**Table of minimum direct gap and effective hole mass for crystals that contain oxygen**

For 11 crystals that contain oxygen, the minimum direct gap and effective hole mass given here come from SCAN calculations run in VASP 6.6.1. The geometries were relaxed with PBEsol prior to these calculations. Values of mean atomic mass come from the chemical formula rather than from the calculations.

| crystal | structure | minimum direct gap (eV) | hole mass (mₑ) | mean atomic mass (u) |
|---|---|---|---|---|
| HfSnPb2O6 | R3m | 3.37 | 0.85 | 81 |
| HfTiPb2O6 | P4mm | 3.19 | 0.54 | 74 |
| HfTiPb2O6 | R3m | 3.13 | 0.63 | 74 |
| ZrSn2Pb3O9 | Amm2 | 3.28 | 1.00 | 73 |
| BaCa2Sn3O9 | P4/mmm | 2.98 | 1.44 | 48 |
| KScSn2O6 | P4/mmm | 2.84 | 1.50 | 42 |
| ZrNbNO3 | P2_1 | 2.97 | 1.80 | 41 |
| GeAsO3 | Fm-3m | 0.85 | 0.88 | 39 |
| BaCaTi2O6 | P4mm | 2.71 | 1.41 | 37 |
| HfSiCO6 | P1 | 5.26 | 2.70 | 35 |
| TiMnO3 | R-3 | 1.76 | 2.56 | 30 |

Crystals with a larger effective hole mass mostly have a lower mean atomic mass, though not without exception. BaCa2Sn3O9 and GeAsO3 go against this tendency: BaCa2Sn3O9 has the larger effective hole mass (1.44 mₑ against 0.88 mₑ), yet its mean atomic mass is higher (48 u against 39 u). Among these crystals, the largest effective hole mass belongs to HfSiCO6 and the smallest effective hole mass to HfTiPb2O6 (P4mm).